# Band gap and effective hole mass in crystals that contain silicon, computed values

For 8 crystals that contain silicon, band gap and effective hole mass were computed using mTASK in VASP 6.6.1, and the results are collected below. Relaxation of the structures was done separately, with r2SCAN, before the runs listed here. The column for mean atomic mass is taken from the formula of each crystal.

| crystal | structure | mean atomic mass (u) | band gap (eV) | hole mass (mₑ) |
|---|---|---|---|---|
| Ca3SiO | Imma | 32.86 | 0.981 | 0.2 |
| Ca6Si2SO | C2/m | 34.47 | 1.643 | 0.4 |
| HfSi2GeO8 | Pm | 36.27 | 3.522 | 1.6 |
| ZrSi2GeO8 | Pm | 29.00 | 2.877 | 1.7 |
| Ca3SiS | Imma | 36.08 | 1.726 | 0.9 |
| TiSi2GeO8 | Pm | 25.39 | 2.431 | 1.5 |
| ZnSiO3 | R3c | 28.29 | 5.719 | 1.9 |
| Si2GeSnO8 | Pm | 31.29 | 4.178 | 1.4 |

Between Ca3SiO (0.2 mₑ) and ZnSiO3 (1.9 mₑ) lies the whole spread of effective hole mass in this table. A larger effective hole mass tends to come with a larger band gap in this set. Not every pair fits. ZrSi2GeO8 has 1.7 mₑ for the effective hole mass and Si2GeSnO8 has 1.4 mₑ, but the band gap of ZrSi2GeO8 (2.877 eV) is smaller than that of Si2GeSnO8 (4.178 eV). The 3 crystals that contain calcium have a mean effective hole mass of 0.5 mₑ. The others average 1.6 mₑ.